**Calculated band gap and formation energy for crystals that contain sulfur**

The table below contains 9 crystals that contain sulfur. For each of them it gives the band gap and formation energy, which were calculated with r2SCAN+D3(BJ)-ATM+SOC using the unnamed plane-wave code. Some of these crystals exist only on paper, and calculations of this kind do not show which of them can be made.

| crystal | structure | band gap (eV) | formation energy (eV/atom) |
|---|---|---|---|
| MoSn3S8 | P-6m2 | 0.0 | -0.39 |
| GaHgS2 | P-6m2 | 0.0 | -0.33 |
| In4Te2SeS | P3m1 | 0.3 | -0.54 |
| Ga4Te2SeS | P3m1 | 0.4 | -0.53 |
| GaTlS2 | P-6m2 | 0.8 | -0.50 |
| W3MoS8 | P-6m2 | 0.9 | -1.00 |
| Al4Te2SeS | P3m1 | 1.1 | -0.62 |
| Pt3SnS8 | P-3m1 | 1.2 | -0.55 |
| PtSn3S8 | P-3m1 | 1.7 | -0.58 |

Looking at the band gap and the formation energy side by side, one tends to fall as the other rises. GaTlS2 and In4Te2SeS go against this tendency. The band gap of GaTlS2 (0.8 eV) is larger than that of In4Te2SeS (0.3 eV), yet its formation energy (-0.50 eV/atom) is higher than the formation energy of In4Te2SeS (-0.54 eV/atom). Pt3SnS8 and W3MoS8 also go against the tendency. Of the two, Pt3SnS8 has the larger band gap (1.2 eV versus 0.9 eV), and still its formation energy is higher, with -0.55 eV/atom for Pt3SnS8 against -1.00 eV/atom for W3MoS8. Among the crystals, 3 contain gallium. Their mean formation energy is -0.45 eV/atom, compared with -0.61 eV/atom for the others. The formation energy ranges from -1.00 eV/atom for W3MoS8 to -0.33 eV/atom for GaHgS2. Along Al4Te2SeS -0.62 eV/atom, Ga4Te2SeS -0.53 eV/atom, In4Te2SeS -0.54 eV/atom, where one element is exchanged for the one below it in the same group, the formation energy changes direction along the way.